## Worked example: the band gap and formation energy of crystals of space group Fmm2 that contain carbon

The table below lists the band gap and formation energy of 8 crystals of space group Fmm2 that contain carbon. All values were calculated with PBEsol in GPAW 26.7.0.

```
crystal	band gap (eV)	formation energy (eV/atom)
Ta2W2CN3	0.00	-0.8185
Ta2W2C3N	0.00	-0.5058
Si3Ge2C3	0.41	0.2985
Mg2Ge2SeC2S	0.41	0.0155
SiGe4Sn3C8	1.37	0.4839
Si3Ge4SnC8	1.51	0.2199
Na4P3C4N	2.37	0.5271
Na4PC4N3	3.09	0.1291
```

Of the crystals in the table, Na4P3C4N has the highest formation energy, 0.5271 eV/atom, and Ta2W2CN3 has the lowest, -0.8185 eV/atom. There is a general tendency for the band gap to be larger where the formation energy is higher. The tendency does not hold for every pair. Compare SiGe4Sn3C8 and Na4PC4N3: SiGe4Sn3C8 has the higher formation energy (0.4839 eV/atom against 0.1291 eV/atom), while its band gap is smaller (1.37 eV against 3.09 eV). It is useful to divide the table into two groups. For the 3 crystals that contain silicon, the mean formation energy is 0.3341 eV/atom. For the other crystals it is -0.1305 eV/atom.